### The Young's modulus, elastic constant C13, transverse speed of sound and minimum optical phonon frequency of some crystals that contain oxygen

We calculated the Young's modulus, elastic constant C13, transverse speed of sound and minimum optical phonon frequency of 10 crystals that contain oxygen with SevenNet-l3i5. The calculations were run in SevenNet 0.13.0. The results are in the table.

| crystal | Young's modulus (GPa) | C13 (GPa) | transverse speed of sound (km/s) | min. optical phonon at Γ (cm⁻¹) |
|---|---|---|---|---|
| Li2NbBiO6 (R3) | 52.11 | 20 | 1.855 | 106.95 |
| LaTiBiO6 (P312) | 113.97 | 81 | 2.631 | 77.07 |
| LiBiO3 (R-3c) | 136.56 | 64 | 2.785 | −151.73 |
| LaFeSO2 (P4/mmm) | 119.11 | 40 | 2.792 | −177.98 |
| Lu2GaInO6 (R3) | 172.77 | 108 | 2.806 | 115.43 |
| NaTi2BiO6 (P4/mmm) | 200.06 | 131 | 3.580 | −179.27 |
| Sr2TaFeO6 (P4/mmm) | 219.71 | 83 | 3.681 | 70.94 |
| Ba2AlSbO6 (P4/mmm) | 239.13 | 87 | 3.903 | 107.33 |
| TiAlO3 (R3c) | 212.30 | 137 | 4.362 | 204.28 |
| Al2CO (R3m) | 162.25 | 90 | 4.610 | 182.55 |

TiAlO3 has the highest elastic constant C13 in the table, at 137 GPa. Li2NbBiO6 has the lowest elastic constant C13, at 20 GPa. There is a trend in the table. Crystals with a higher elastic constant C13 tend to have a higher transverse speed of sound. An exception is LaTiBiO6. Its elastic constant C13 is higher than that of LaFeSO2, at 81 GPa against 40 GPa. Its transverse speed of sound is lower, though, at 2.631 km/s against 2.792 km/s. We split the table into two groups. The 3 crystals that contain titanium have a mean elastic constant C13 of 116 GPa. The others average 70 GPa. Some frequencies in the table are negative. These are imaginary frequencies. They show that the structure is not stable in this form.